Computed formation energy, minimum optical phonon frequency and maximum zone-centre phonon frequency without LO shift of crystals that contain bismuth

For 14 crystals that contain bismuth, the table gives the formation energy, minimum optical phonon frequency and maximum zone-centre phonon frequency without LO shift. These values come from calculations with MACE-MPA-0+D3(BJ), carried out in MACE.

\begin{tabular}{lrrr}
\hline
crystal & formation energy (eV/atom) & min. optical phonon at Γ (cm⁻¹) & max. phonon at Γ, no LO shift (cm⁻¹) \\
\hline
NaHfTiBiO6 (F-43m) & -2.65 & -247 & 879.67 \\
NaZr2BiO6 (P4/mmm) & -2.63 & -174 & 790.76 \\
LiBiO3 (R-3c) & -1.43 & -153 & 653.79 \\
LaAl2BiO6 (R32) & -2.94 & -97 & 733.63 \\
Bi2SI2O (P-4m2) & -0.78 & -96 & 325.39 \\
NaHf2BiO6 (P4mm) & -2.86 & -40 & 787.70 \\
Ta2InBiSe8 (P2) & -0.57 & -26 & 195.57 \\
Bi4S3O3 (C2) & -0.89 & 23 & 390.91 \\
Bi5SbTe8Se (Cm) & -0.25 & 36 & 163.80 \\
BiSbI3Cl3 (P3) & -0.94 & 41 & 230.54 \\
Bi2Sb2Te5S (Pm) & -0.22 & 42 & 210.47 \\
BiSb3Se6 (Cm) & -0.34 & 47 & 204.05 \\
Al3BiAs2 (Imm2) & -0.18 & 68 & 344.87 \\
Li2NbBiO6 (R-3) & -2.03 & 119 & 730.28 \\
\hline
\end{tabular}

- No crystal in the table exceeds Al3BiAs2 in formation energy, which reaches -0.18 eV/atom there, and none falls below LaAl2BiO6, at -2.94 eV/atom.
- On the whole, crystals with a higher formation energy have a lower maximum zone-centre phonon frequency without LO shift, though there are exceptions.
- Al3BiAs2 does not fit this tendency: its formation energy is higher than that of Ta2InBiSe8 (-0.18 eV/atom against -0.57 eV/atom), yet its maximum zone-centre phonon frequency without LO shift is higher (344.87 cm⁻¹ against 195.57 cm⁻¹).
- NaHfTiBiO6 and LaAl2BiO6 also fail to follow the pattern. The values -2.65 eV/atom and -2.94 eV/atom give NaHfTiBiO6 the higher formation energy, but NaHfTiBiO6 reaches a maximum zone-centre phonon frequency without LO shift of 879.67 cm⁻¹, which is higher than the 733.63 cm⁻¹ of LaAl2BiO6.
- The mean formation energy is -2.71 eV/atom for the 3 crystals that contain sodium and -0.96 eV/atom for all the others.

In this table, a negative phonon frequency should be read as an imaginary frequency, and an imaginary frequency tells us that the structure is not stable in this form.